A table of minimum optical phonon frequency, elastic constant C13 and Poisson's ratio for crystals that contain nitrogen

All values in the table are calculated results: the minimum optical phonon frequency, elastic constant C13 and Poisson's ratio of 6 crystals that contain nitrogen, obtained with vdW-DF-cx in SIESTA.

```
crystal,structure,min. optical phonon at Γ (cm⁻¹),C13 (GPa),Poisson's ratio
Zn2IN,P3m1,35.1,15,0.33
HfWN2,P-6m2,103.1,210,0.28
HfMoN2,P-6m2,104.5,215,0.31
ScInN2,R-3m,138.6,99,0.26
GaN,wurtzite,142.3,93,0.26
Sc2AlN3,I-4m2,172.4,140,0.35
```

We looked for a link between the Poisson's ratio and the elastic constant C13, but in this table there is no clear one.